Using VASP 6.6.1 with HSEsol, we computed the band gaps of 8 crystals of space group Pnma. The results are listed in the table. Before these calculations, all structures had been relaxed with PBEsol. The column with the mean atomic mass was added from the formulas and was not an output of the calculations.

```
crystal  mean atomic mass (u)  band gap (eV)
BaH2                    46.45          3.501
CuSbS2                  62.36          1.441
HfPdSi                 104.33          0.000
SrZrO3                  45.37          5.316
LiHgPO4                 43.21          3.175
CuBiS2                  84.16          1.230
VO2                     27.65          1.500
TiO2                    26.62          4.682
```

I found that a larger band gap usually went together with a lower mean atomic mass. An exception to this was BaH2: its band gap (3.501 eV) was larger than that of VO2 (1.500 eV), but its mean atomic mass (46.45 u) was higher than that of VO2 (27.65 u). For the 4 crystals that contain oxygen, the mean band gap came to 3.668 eV, compared with 1.543 eV for all the others.